For 13 crystals of space group P4/mmm we ran r2SCAN calculations in the unnamed plane-wave code. The table shows the resulting basal-plane phonon-limited resistivity at 300 K, longitudinal speed of sound, basal-plane Drude plasma energy and c-axis product of resistivity and mean free path.

\begin{tabular}{lrrrr}
\hline
crystal & basal-plane phonon-limited resistivity at 300 K (μΩ cm) & longitudinal speed of sound (km/s) & basal-plane Drude plasma energy (eV) & c-axis product of resistivity and mean free path (×10⁻¹⁶ Ω m²) \\
\hline
HfNbGe2 & 67.0 & 4.863 & 4.118 & 11.4 \\
TiNbC2 & 19.2 & 9.545 & 6.000 & 9.6 \\
Ti2NiW & 22.0 & 5.201 & 5.293 & 14.5 \\
TaW2Mo & 4.1 & 5.198 & 6.757 & 10.1 \\
ZrTiC2 & 26.1 & 9.043 & 3.280 & 26.1 \\
ZrHfN2 & 15.2 & 6.834 & 9.107 & 6.6 \\
NbMo3 & 4.5 & 6.328 & 7.674 & 8.0 \\
ZrHfCN & 14.4 & 7.205 & 6.216 & 10.7 \\
TiTaC2 & 15.6 & 7.888 & 6.423 & 9.3 \\
TiTaAl2 & 13.7 & 5.872 & 5.290 & 11.6 \\
TiAl & 14.5 & 7.643 & 5.175 & 10.7 \\
TaAl2Rh & 14.1 & 5.587 & 5.853 & 14.9 \\
Ti2AlCu & 29.4 & 6.415 & 3.990 & 21.9 \\
\hline
\end{tabular}

The highest longitudinal speed of sound in the table belongs to TiNbC2 (9.545 km/s). The lowest longitudinal speed of sound belongs to HfNbGe2 (4.863 km/s). Sorting by basal-plane phonon-limited resistivity at 300 K does not bring any clear order into longitudinal speed of sound for this set. The 4 crystals that contain carbon have a mean longitudinal speed of sound of 8.420 km/s. For the others the mean is 5.993 km/s.